The table lists the mean nearest-neighbour distance, surface energy, electron affinity and band gap of 7 films that contain sulfur. All values were calculated with PBE in GPAW 26.7.0.

| crystal | crystal structure | film | mean nearest-neighbour distance (Å) | surface energy (J/m²) | electron affinity (eV) | band gap (eV) |
|---|---|---|---|---|---|---|
| Al2CS(11-20) | P3m1 | 5.2 Å | 2.005 | 1.223 | 3.7 | 0.8 |
| CuInS2(110) | I-42d | 5.9 Å | 2.310 | 0.395 | 4.3 | 0.9 |
| K2S3(100) | Cmc2_1 | 3.7 Å | 2.474 | 0.251 | 3.0 | 1.8 |
| Zn3Te2S(100) | I-4m2 | 6.3 Å | 2.478 | 0.278 | 3.8 | 1.4 |
| CdSnS3(11-20) | R-3 | 9.9 Å | 2.479 | 0.261 | 5.2 | 1.2 |
| SnS(010) | Pnma | 6.0 Å | 2.508 | 0.382 | 4.3 | 0.9 |
| Cd4SeS3(010) | Cm | 6.4 Å | 2.517 | 0.317 | 4.1 | 1.9 |

Crystals with a larger band gap mostly have a lower surface energy. This is a tendency, not a strict rule. Cd4SeS3(010) and CdSnS3(11-20) do not fit the tendency. Cd4SeS3(010) has a larger band gap (1.9 eV, against 1.2 eV for CdSnS3(11-20)). Its surface energy is higher all the same (0.317 J/m², against 0.261 J/m²). The range of the surface energy runs from 0.251 J/m² for K2S3(100) to 1.223 J/m² for Al2CS(11-20).